## Results for films with (100) faces: mean nearest-neighbour distance and surface energy

The table lists mean nearest-neighbour distance and surface energy for 13 films with (100) faces, calculated with MACE-MPA-0 in MACE.

| crystal | crystal structure | film | mean nearest-neighbour distance (Å) | surface energy (J/m²) |
|---|---|---|---|---|
| Al3Ru4Mo(100) | I4/mmm | 6.4 Å | 2.5955 | 2.409 |
| CrWSi4(100) | C2/m | 11.5 Å | 2.5051 | 1.742 |
| CoCu4(100) | C2/m | 7.3 Å | 2.5041 | 1.639 |
| Hf2N2O(100) | C2/m | 17.8 Å | 2.1040 | 1.550 |
| HfTiSi2Ge2(100) | C2 | 6.5 Å | 2.6176 | 1.454 |
| CoIrSiGe(100) | P2_1 | 18.4 Å | 2.3356 | 1.428 |
| Si2CN4(100) | Aea2 | 11.0 Å | 1.4834 | 1.238 |
| NbVO4(100) | P-42_1m | 7.1 Å | 1.9311 | 0.945 |
| SrCu2Ge2(100) | I4/mmm | 6.3 Å | 2.6062 | 0.885 |
| MgSiO3(100) | C2/m | 10.4 Å | 1.7872 | 0.859 |
| Al2Cd(100) | Immm | 10.1 Å | 2.7714 | 0.591 |
| CdSO4(100) | Pmn2_1 | 13.2 Å | 1.6169 | 0.374 |
| Zn5TeSe2S2(100) | Imm2 | 8.0 Å | 2.3893 | 0.275 |

The mean nearest-neighbour distance spans 1.4834 Å (Si2CN4(100)) to 2.7714 Å (Al2Cd(100)). In this set, the surface energy does not follow the mean nearest-neighbour distance in any clear way. With almost equal mean nearest-neighbour distance, 2.5955 Å for Al3Ru4Mo(100) and 2.6176 Å for HfTiSi2Ge2(100), the two still differ clearly in surface energy, at 2.409 J/m² and 1.454 J/m².